# Maximum zone-centre phonon frequency without LO shift and mean nearest-neighbour distance: crystals that contain gallium

Here are 8 crystals that contain gallium. The maximum zone-centre phonon frequency without LO shift and mean nearest-neighbour distance in each row come from LDA calculations run in CP2K 2026.2.

| crystal | max. phonon at Γ, no LO shift (cm⁻¹) | mean nearest-neighbour distance (Å) |
|---|---|---|
| YAl2GaN4 (P3m1) | 803 | 1.9317 |
| AlGaInN3 (P3m1) | 772 | 1.9376 |
| Ga2InSbN4 (P-42m) | 578 | 2.0322 |
| GaSb3N4 (P-43m) | 455 | 2.1013 |
| LaGa6 (Pm-3m) | 413 | 2.5253 |
| GaIn2SbP2 (Imm2) | 355 | 2.4516 |
| GaIn3Se3S (P3m1) | 286 | 2.5553 |
| GaIn3Se4 (I-42m) | 255 | 2.6536 |

The maximum zone-centre phonon frequency without LO shift ranges from 255 cm⁻¹ for GaIn3Se4 up to 803 cm⁻¹ for YAl2GaN4. Crystals with a higher maximum zone-centre phonon frequency without LO shift mostly have a smaller mean nearest-neighbour distance. LaGa6 and GaIn2SbP2 go against this. LaGa6 has the higher maximum zone-centre phonon frequency without LO shift, 413 cm⁻¹ to 355 cm⁻¹, while its mean nearest-neighbour distance of 2.5253 Å is larger than the 2.4516 Å of GaIn2SbP2.